Below are minimum direct gaps of 18 crystals of space group C2/m. None of the values is measured. They were computed in GPAW with LDA. The structures were relaxed beforehand with PBE. Mean atomic mass is derived from the formula. It is not an output of the calculations.

```
crystal       minimum direct gap (eV)  mean atomic mass (u)
TaPb2SbS6                       0.375                 90.95
Pb5Se3S2                        0.382                133.70
Si                              0.443                 28.09
AlGa6N7                         0.800                 38.81
Ti3SiO8                         1.272                 24.97
ScInN2                          1.377                 46.95
ScGaN2                          1.389                 35.67
GaBiO3                          1.712                 65.34
Y4NbBi2SbO14                    2.078                 55.10
Cs2LaLuS4                       2.114                 88.49
Rb2LaLuS4                       2.303                 76.63
Na2LaLuS4                       2.338                 61.01
K2LaLuS4                        2.340                 65.04
LuGaO3                          2.816                 58.54
AlGaO3                          3.001                 28.94
LaLuO3                          3.830                 72.38
TaAlO4                          4.272                 45.32
CsRbLi4Cl6                      4.769                 38.24
```

The largest minimum direct gap belongs to CsRbLi4Cl6, at 4.769 eV. The smallest belongs to TaPb2SbS6, at 0.375 eV. Knowing the mean atomic mass of a crystal here says little about its minimum direct gap. Down one group: Na2LaLuS4 2.338 eV, K2LaLuS4 2.340 eV, Rb2LaLuS4 2.303 eV, Cs2LaLuS4 2.114 eV. The minimum direct gap does not change in one direction throughout. Compare AlGa6N7 and CsRbLi4Cl6. Their mean atomic masses are 38.81 u and 38.24 u, nearly equal. Their minimum direct gaps are 0.800 eV and 4.769 eV, clearly apart.

Whether each crystal can be made is not shown here. Some are purely hypothetical.